### Calculated longitudinal speed of sound, minimum direct gap and elastic constant C12 for crystals of space group Fm-3m

The table below lists the calculated longitudinal speed of sound, minimum direct gap and elastic constant C12 of 13 crystals of space group Fm-3m. All values were obtained with r2SCAN in VASP.

```
crystal,longitudinal speed of sound (km/s),minimum direct gap (eV),C12 (GPa)
Rb2TaNbO6,7.42,2.1,89
SrGe2PbO6,6.77,0.7,132
NbAlPb2O6,6.09,3.2,137
Ba2YBiO6,5.74,2.8,65
Rb2KAlF6,4.60,7.6,21
Cs2AgAsBr6,3.04,2.1,18
K2PtCl6,3.00,2.0,13
Cs2AgSbBr6,2.92,2.2,17
Rb2ZrCl6,2.90,4.0,11
Rb2PtCl6,2.69,2.1,11
Cs2PdF6,2.56,2.8,14
Cs2PtCl6,2.35,2.3,9
Cs2PtH6,2.25,4.2,11
```

Read row by row, the table suggests that the longitudinal speed of sound mostly follows the elastic constant C12 upward. The trend fails for NbAlPb2O6 against Rb2TaNbO6: NbAlPb2O6 leads in elastic constant C12 (137 GPa against 89 GPa), but its longitudinal speed of sound is lower (6.09 km/s against 7.42 km/s). Of all the entries, Rb2TaNbO6 shows the highest longitudinal speed of sound and Cs2PtH6 the lowest: 7.42 km/s against 2.25 km/s.